Calculated density of states near the Fermi level, lattice parameter a, density and elastic constant C11 of crystals with the fcc structure

The table below lists the density of states near the Fermi level, lattice parameter a, density and elastic constant C11 of 6 crystals with the fcc structure. All values were calculated with r2SCAN+rVV10 in VASP.

```
crystal  DOS within 0.2 eV of the Fermi level (states/eV per atom)  a (Å)  density (g/cm³)  C11 (GPa)
Ag                                                            0.25   4.08            10.53     136.56
Ti                                                            1.55   4.10             4.62     138.81
Au                                                            0.27   4.11            18.84     181.61
Cu                                                            0.28   3.57             9.29     212.44
Co                                                            0.65   3.50             9.14     297.80
Pt                                                            1.73   3.93            21.29     344.60
```

The elastic constant C11 was highest for Pt, at 344.60 GPa, and lowest for Ag, at 136.56 GPa. In most cases, a higher elastic constant C11 was accompanied by a higher density of states near the Fermi level.

This did not hold for Cu and Ti. The elastic constant C11 of Cu, 212.44 GPa, exceeded that of Ti, 138.81 GPa, but the density of states near the Fermi level of Cu was lower, at 0.28 states/eV per atom against 1.55 states/eV per atom. For Ag and Ti, the elastic constant C11 nearly coincided (136.56 GPa against 138.81 GPa), but the density of states near the Fermi level did not (0.25 states/eV per atom against 1.55 states/eV per atom).